## Maximum zone-centre phonon frequency without LO shift, longitudinal speed of sound and Poisson's ratio in crystals of space group I4/m

Below you find the maximum zone-centre phonon frequency without LO shift, longitudinal speed of sound and Poisson's ratio of 7 crystals of space group I4/m. None of these values were measured. They were calculated with PBE in VASP.

\begin{tabular}{lrrr}
\hline
crystal & max. phonon at Γ, no LO shift (cm⁻¹) & longitudinal speed of sound (km/s) & Poisson's ratio \\
\hline
Mg4ZnSe5 & 223.0 & 5.1 & 0.24 \\
Mg4ZnS5 & 285.6 & 6.9 & 0.23 \\
Mg4ZnO5 & 512.1 & 8.4 & 0.22 \\
YIn4N5 & 515.4 & 6.0 & 0.25 \\
Sc4InN5 & 534.4 & 8.4 & 0.22 \\
YSc4N5 & 553.7 & 9.0 & 0.19 \\
YAl4N5 & 732.7 & 9.1 & 0.26 \\
\hline
\end{tabular}

- The maximum zone-centre phonon frequency without LO shift is highest for YAl4N5. Its value is 732.7 cm⁻¹. The maximum zone-centre phonon frequency without LO shift is lowest for Mg4ZnSe5. Its value is 223.0 cm⁻¹.
- The longitudinal speed of sound and the maximum zone-centre phonon frequency without LO shift tend to move together. Where the longitudinal speed of sound is higher, the maximum zone-centre phonon frequency without LO shift is usually higher too. A few crystals may not follow this.
- Not every crystal follows this trend. Compare Mg4ZnS5 with YIn4N5. Mg4ZnS5 has the higher longitudinal speed of sound of the two, 6.9 km/s against 6.0 km/s. Yet its maximum zone-centre phonon frequency without LO shift is lower, 285.6 cm⁻¹ against 515.4 cm⁻¹.